# Calculated bulk modulus and net spin moment per atom for crystals that contain barium

Here we look at 9 crystals that contain barium. For each one the table gives bulk modulus and net spin moment per atom, calculated with r2SCAN using the unnamed code.

\begin{tabular}{lrrr}
\hline
crystal & structure & bulk modulus (GPa) & net moment per atom (μB) \\
\hline
Ba2Fe2Se2OF2 & I4/mmm & 71 & 0.9 \\
Ba2NbRuO6 & Fm-3m & 181 & 0.1 \\
Ba2TiRuO6 & P4/mmm & 184 & 0.2 \\
BaRuO3 & cubic perovskite & 172 & 0.5 \\
Ba2Fe2Se2Cl2O & I4/mmm & 58 & 0.9 \\
Ba2Fe2H2Se2O & I4/mmm & 60 & 0.9 \\
Ba2AlRuO6 & Fm-3m & 175 & 0.3 \\
BaCaAlRuO6 & F-43m & 183 & 0.3 \\
BaSrMn2F12 & R-3m & 63 & 0.4 \\
\hline
\end{tabular}

The highest bulk modulus in this set belongs to Ba2TiRuO6, and the lowest bulk modulus belongs to Ba2Fe2Se2Cl2O. Their values are 184 GPa and 58 GPa. On the whole, a higher bulk modulus goes with a smaller net spin moment per atom in this table. A few crystals may not follow this. Ba2Fe2Se2OF2 and BaSrMn2F12 go against this tendency. Ba2Fe2Se2OF2 has the higher bulk modulus of the two (71 GPa and 63 GPa), but its net spin moment per atom of 0.9 μB is larger than that of BaSrMn2F12, which is 0.4 μB. For the bulk modulus, a mean of 179 GPa holds for the 5 crystals that contain ruthenium, and a mean of 63 GPa for the others.